## Computed mean nearest-neighbour distance, density, Young's modulus and transverse speed of sound for a set of crystals of two elements

This table summarises the mean nearest-neighbour distance, density, Young's modulus and transverse speed of sound of 14 crystals of two elements. Each value comes from a PET-OMat-S calculation run in UPET.

| crystal | structure | mean nearest-neighbour distance (Å) | density (g/cm³) | Young's modulus (GPa) | transverse speed of sound (km/s) |
|---|---|---|---|---|---|
| TaNb | P4/nmm | 2.87 | 12.4 | 44.2 | 1.104 |
| Ta3W | P4/mmm | 2.84 | 17.1 | 113.5 | 1.534 |
| HfAl3 | I4/mmm | 2.83 | 6.3 | 170.6 | 3.329 |
| InAs | zinc blende | 2.68 | 5.3 | 66.6 | 2.219 |
| NiIr5 | P-6m2 | 2.66 | 20.1 | 316.1 | 2.432 |
| AlP | rock salt | 2.53 | 3.0 | 136.0 | 4.261 |
| Fe6Co | C2/m | 2.46 | 8.1 | 210.8 | 3.214 |
| MnCo2 | Fmmm | 2.44 | 8.5 | 139.0 | 2.499 |
| YO | rock salt | 2.41 | 6.3 | 204.2 | 3.651 |
| Nb2C | CdI2 type | 2.20 | 7.7 | 220.8 | 3.298 |
| NbO | Pm-3m | 2.13 | 7.0 | 320.4 | 4.229 |
| TiB | I4_1/amd | 2.10 | 4.6 | 387.1 | 6.008 |
| NiB | Cmcm | 1.95 | 7.2 | 278.5 | 3.830 |
| GaN | P6_3/mmc | 1.92 | 6.0 | 195.7 | 3.610 |

- The Young's modulus and the mean nearest-neighbour distance broadly move in opposite directions: crystals with a higher Young's modulus mostly show a smaller mean nearest-neighbour distance.
- NiIr5 and GaN go against this tendency. NiIr5 has the higher Young's modulus (316.1 GPa against 195.7 GPa), yet its mean nearest-neighbour distance is larger (2.66 Å against 1.92 Å).
- At 387.1 GPa, the Young's modulus of TiB is the highest in the set. At the other end, TaNb has a Young's modulus of 44.2 GPa.